Computed mean nearest-neighbour distance, density of states near the Fermi level and density of crystals of three elements

This table covers 9 crystals of three elements. Their mean nearest-neighbour distance, density of states near the Fermi level and density were obtained from calculations with PBEsol in VASP 6.6.1. Unlike the other columns, the mean atomic mass derives from the formula rather than from the calculations.

| crystal | mean nearest-neighbour distance (Å) | mean atomic mass (u) | DOS within 0.2 eV of the Fermi level (states/eV per atom) | density (g/cm³) |
|---|---|---|---|---|
| Ca3Ce3Sn2 (Pmmm) | 3.251 | 97.25 | 2.466 | 5.8 |
| Ta2Mo3C5 (P-6m2) | 2.192 | 70.98 | 0.421 | 11.1 |
| ZnReN2 (P6_3/mmc) | 2.157 | 69.90 | 0.249 | 11.0 |
| Al4CdPt (R-3m) | 2.543 | 69.24 | 0.314 | 6.2 |
| Nb2GaC (R-3m) | 2.331 | 66.89 | 0.437 | 7.8 |
| ZrPdP2 (P4/nmm) | 2.576 | 64.90 | 0.510 | 6.9 |
| Li3MgCd4 (P-4m2) | 2.859 | 61.85 | 0.273 | 5.6 |
| MnNi3N (P4/mmm) | 2.003 | 49.00 | 0.989 | 8.0 |
| LiAlGe (I4_1md) | 2.622 | 35.52 | 0.337 | 2.9 |

The density ranges from 2.9 g/cm³ for LiAlGe to 11.1 g/cm³ for Ta2Mo3C5. As the mean nearest-neighbour distance increases, the density tends to decrease. One departure from the trend concerns Ca3Ce3Sn2 and LiAlGe. The mean nearest-neighbour distance is 3.251 Å for Ca3Ce3Sn2 and 2.622 Å for LiAlGe, while the density is 5.8 g/cm³ and 2.9 g/cm³ respectively, so the density of Ca3Ce3Sn2 is higher. Although their mean nearest-neighbour distance is almost equal (2.576 Å for ZrPdP2, 2.622 Å for LiAlGe), the two crystals differ markedly in density, with 6.9 g/cm³ and 2.9 g/cm³.